Table of density, formation energy and band gap for crystals that contain chlorine

All values in the following table come from r2SCAN+D3(BJ) calculations in VASP and give the density, formation energy and band gap of 17 crystals that contain chlorine.

```
crystal             structure  density (g/cm³)  formation energy (eV/atom)  band gap (eV)
LiCl                CsCl type             2.10                      −1.833           5.57
SiGeAs2Cl2               Pmm2             3.50                      −0.055           0.00
PCl3                     P6_3             1.97                      −0.841           4.38
Cd2AsCl                  P3m1             4.84                      −0.473           0.00
ZnSCl                  P2_1/m             3.93                      −0.847           0.00
ZrCl4                    P2/c             2.84                      −2.136           3.97
NbI2Cl2                  Immm             4.59                      −1.246           1.19
MgZnCl4                 P-4m2             2.61                      −1.734           4.84
CsPbCl3      cubic perovskite             4.15                      −1.810           2.37
Zn3Bi2S2Cl8              C2/m             4.51                      −1.080           3.04
SiGeSb2Cl2               Pmm2             3.89                       0.026           0.00
GaCuCl4                  P2/m             3.67                      −1.023           1.02
LiAuCl2                  R-3m             6.12                      −0.971           1.25
CsPbBr2Cl              P4/mmm             4.51                      −1.690           2.03
ZrPtAs2Cl2               P2/m             6.43                      −0.605           0.00
LiCl              zinc blende             1.79                      −2.125           6.91
Bi4S4I3Cl                  Pm             6.39                      −0.688           1.98
```

If we separate out the 3 crystals that contain lithium, their mean band gap is 4.58 eV, against 1.77 eV for the remainder of the table. Crystals with a larger band gap mostly have a lower formation energy, although the trend is not strict. One exception to this is PCl3, which has a larger band gap than NbI2Cl2 (4.38 eV against 1.19 eV), yet its formation energy of −0.841 eV/atom is higher than the −1.246 eV/atom of NbI2Cl2.